We consider 11 crystals of three elements. Their volume per atom and elastic constant C11, given in the table, are results of MACE-MPA-0 calculations carried out in MACE 0.3.16. The mean atomic mass requires no calculation of the kind described above, since it is fixed by the formula.

```
crystal   structure  volume per atom (Å³)  mean atomic mass (u)  C11 (GPa)
TaW2N3        P-62m                 10.12                  98.4     716.28
Co7Pd6Pt     P4/mmm                 13.43                  89.0     325.75
InCoCu     P6_3/mmc                 14.56                  79.1     182.63
Cu4AsP         P4mm                 13.83                  60.0     166.23
GdYO2           R3m                 19.23                  69.5     135.39
Y2ZnRh       P4/mmm                 21.53                  86.5     125.45
Y3Zn2Au      P4/mmm                 23.14                  99.1      99.18
AlGaSe3         R-3                 21.97                  66.7      82.02
Cu3BiS4       P-43m                 20.49                  66.0      69.62
Cd5TeSe4      I-4m2                 31.50                 100.6      59.83
In3ICl2       P-6m2                 37.46                  90.4      17.99
```

A higher elastic constant C11 is generally accompanied by a smaller volume per atom in this table. Consider, as a counterexample, Y3Zn2Au and Cu3BiS4. The elastic constant C11 is 99.18 GPa for Y3Zn2Au and 69.62 GPa for Cu3BiS4, whereas the volume per atom is 23.14 Å³ and 20.49 Å³, so the volume per atom of Y3Zn2Au is larger despite its higher elastic constant C11. Of the crystals in the table, TaW2N3 has the highest elastic constant C11, at 716.28 GPa, and In3ICl2 the lowest, at 17.99 GPa.